Each row is one of 18 crystals of space group R3m, with its calculated density, maximum zone-centre phonon frequency without LO shift, elastic constant C13 and transverse speed of sound. The method was SevenNet-l3i5, and the program was SevenNet.

```
crystal    density (g/cm³)  max. phonon at Γ, no LO shift (cm⁻¹)  C13 (GPa)  transverse speed of sound (km/s)
Cu2PtRh              12.91                                   242      124.2                               2.2
VWN                  12.03                                   468      198.5                               1.8
Lu3GaInN5            10.30                                   605      112.0                               2.8
HfCrCN               10.11                                   626      133.1                               2.4
Co2NiRu2             10.10                                   293       64.5                               2.8
TaMoSiC               9.74                                   490      193.5                               2.6
ZrTaSiC               8.61                                   553      134.7                               3.1
Al2Cu2Rh              6.83                                   375      109.8                               2.7
HgSiSnO               6.32                                   547       44.0                               1.5
AlIn4N5               6.15                                   721       81.0                               2.9
AlInCu3O6             5.53                                   567      129.9                               1.8
ZrHf2SnS8             5.41                                   337       53.6                               2.1
MgAlInO4              4.73                                   670      105.0                               3.6
CdGeAsP               4.71                                   334       27.1                               1.9
AlIn4P5               4.21                                   410       35.1                               3.0
Mg5Te4S               3.44                                   323       20.0                               2.0
TiSi4C5               3.32                                   830       80.1                               4.4
Si11Ge3               2.96                                   443       51.5                               3.8
```

No crystal in the table exceeds VWN in elastic constant C13, at 198.5 GPa. None falls below Mg5Te4S, at 20.0 GPa. Density and elastic constant C13 go together, as a rule. A higher density mostly comes with a higher elastic constant C13. Co2NiRu2 breaks the tendency. With 10.10 g/cm³, its density is higher than the 5.53 g/cm³ of AlInCu3O6. Its elastic constant C13 of 64.5 GPa is lower than the 129.9 GPa of AlInCu3O6. Compare also Cu2PtRh and TaMoSiC. Cu2PtRh has the higher density: 12.91 g/cm³, while TaMoSiC has 9.74 g/cm³. Its elastic constant C13 is nevertheless lower: 124.2 GPa, while TaMoSiC has 193.5 GPa. Of the crystals, 4 contain carbon. Their mean elastic constant C13 is 135.3 GPa, against 82.6 GPa for the others.